### Crystals of space group R-3m and their Grüneisen parameter, shear modulus, longitudinal speed of sound and transverse speed of sound

This table contains 10 crystals of space group R-3m. Their Grüneisen parameter, shear modulus, longitudinal speed of sound and transverse speed of sound were computed with PET-OMAD-S in UPET 0.3.1.

```
crystal	Grüneisen parameter at 300 K	shear modulus (GPa)	longitudinal speed of sound (km/s)	transverse speed of sound (km/s)
Ba2BrN	1.2	17.15	3.4	1.8
LuTlS2	0.7	18.29	3.1	1.5
Lu2YB6	1.8	151.40	7.0	4.3
YMg2B6	1.2	125.90	9.5	5.9
YScIn2N4	1.8	89.10	6.5	3.6
BaZn	1.2	15.44	2.9	1.7
Al2SbP	2.5	34.90	5.3	2.8
NaYO2	1.4	47.91	5.8	3.3
LuTlTe2	1.1	17.01	2.6	1.4
LuTlSe2	1.0	19.15	2.8	1.5
```

As a rule, crystals whose Grüneisen parameter is larger also have a higher transverse speed of sound. The tendency is not followed by Al2SbP and YMg2B6. Although the Grüneisen parameter of Al2SbP is larger (2.5 against 1.2), its transverse speed of sound is lower than that of YMg2B6 (2.8 km/s against 5.9 km/s). Values of Grüneisen parameter extend from 0.7, calculated for LuTlS2, up to 2.5, calculated for Al2SbP.